**Worked example with crystals that contain germanium and their mean nearest-neighbour distance and minimum direct gap**

Each row of the table below is one of 7 crystals that contain germanium. The columns give the mean nearest-neighbour distance and minimum direct gap, which we calculated with MS-PBEl in VASP 6.6.1.

```
crystal,mean nearest-neighbour distance (Å),minimum direct gap (eV)
Ge3SnO8 (Immm),1.9072,1.483
Nb2Co2SiGe (P-4m2),2.4306,1.405
TiGeO4 (I-4m2),1.9069,3.003
AgGeBO4 (I-4),1.6540,2.406
Si3Ge (R3m),2.3721,1.623
Si5Ge7 (Pm),2.3997,0.888
MgGeAs2 (I-42d),2.5005,1.009
```

The mean nearest-neighbour distance and the minimum direct gap tended to move in opposite directions. Crystals whose mean nearest-neighbour distance was larger mostly had a minimum direct gap that was smaller. Not all crystals followed this. Compared with Si5Ge7, Nb2Co2SiGe had a larger mean nearest-neighbour distance, 2.4306 Å against 2.3997 Å, and still a larger minimum direct gap, 1.405 eV against 0.888 eV.

The 3 crystals that contain oxygen had a mean minimum direct gap of 2.297 eV. For the other crystals the mean was 1.231 eV. A close look at Ge3SnO8 and TiGeO4 was useful. Their mean nearest-neighbour distance was almost equal, 1.9072 Å and 1.9069 Å, yet the minimum direct gap was 1.483 eV for Ge3SnO8 and 3.003 eV for TiGeO4. Of all the crystals, TiGeO4 had the largest minimum direct gap (3.003 eV), while Si5Ge7 had the smallest (0.888 eV).